Below you will find 13 point defects in crystals that contain sulfur, each with its change in volume per atom and distance to the site's neighbours as calculated in the unnamed plane-wave code with rVV10.

| crystal | crystal structure | defect | change in volume (%) | mean distance to neighbours (Å) |
|---|---|---|---|---|
| GeSb4Te6S | P-3m1 | Pb-doped, cell of 36 atoms | 0.1 | 3.24 |
| Bi3Te2S | P-3m1 | 6.25% Se | −0.7 | 3.22 |
| GeS | P2_1/m | 4.17% Pb | 1.4 | 2.85 |
| SnS2 | P6_3mc | Lu-doped, cell of 24 atoms | −0.8 | 2.68 |
| As2S3 | C2/m | 12.5% Sn | 1.9 | 2.68 |
| ZrS3 | P2_1/m | 25% V, +2% biaxial strain in the (001) plane | −1.4 | 2.58 |
| HfS2 | CdI2 type | Cr-doped, cell of 27 atoms | −2.9 | 2.47 |
| WMoTe2S2 | P-6m2 | Re-doped, −1.6% biaxial strain in the (0001) plane, cell of 24 atoms | −0.3 | 2.43 |
| Zn2In2S5 | R3m | Ga-doped, cell of 36 atoms | 1.3 | 2.40 |
| GaS | R-3m | 25% Al | −0.3 | 2.38 |
| MoS2 | P6_3/mmc | 25% Cu | −0.1 | 2.35 |
| Bi2S2O | P4/nmm | 5% Sb | −0.3 | 2.22 |
| GeS2 | P4_2/nmc | V-doped, cell of 24 atoms | 0.5 | 2.21 |

There is no clear pattern linking the distance to the site's neighbours to the change in volume per atom in these data.